**Table of formation energy and net spin moment per atom outside the frozen 4f shells for crystals that contain iron**

This table holds calculated formation energy and net spin moment per atom outside the frozen 4f shells for 8 crystals that contain iron. The method was PBE, run in VASP. The column of mean atomic mass is not output of the calculations. It is taken from the formula.

\begin{tabular}{lrrrr}
\hline
crystal & structure & mean atomic mass (u) & formation energy (eV/atom) & net moment per atom, without frozen 4f (μB) \\
\hline
SmErFe17 & R3m & 66.68 & 0.00 & 2.027 \\
HoTiFe11 & Imm2 & 63.62 & -0.08 & 1.628 \\
Sm2Cr2Fe15 & R-3m & 65.39 & 0.04 & 1.371 \\
DyGa6Fe6 & Immm & 70.45 & -0.31 & 0.842 \\
SmFe2SiB & Cmcm & 60.19 & -0.41 & 0.414 \\
PrNd3Fe8P8 & P4/mmm & 63.41 & -0.98 & 0.000 \\
TbFeP2 & P4/nmm & 69.18 & -1.00 & 0.000 \\
Sm5Ho3Fe2Au2 & F-43m & 146.02 & -0.25 & 0.000 \\
\hline
\end{tabular}

Crystals with a higher formation energy mostly have a larger net spin moment per atom outside the frozen 4f shells as well. Sm5Ho3Fe2Au2 is an exception. Its formation energy is higher than that of SmFe2SiB, −0.25 eV/atom against −0.41 eV/atom. Yet its net spin moment per atom outside the frozen 4f shells is smaller, 0.000 μB against 0.414 μB. The crystals that contain samarium number 4. They have a mean formation energy of −0.15 eV/atom. For the rest it is −0.59 eV/atom. The formation energy is highest for Sm2Cr2Fe15 and lowest for TbFeP2. The values are 0.04 eV/atom and −1.00 eV/atom.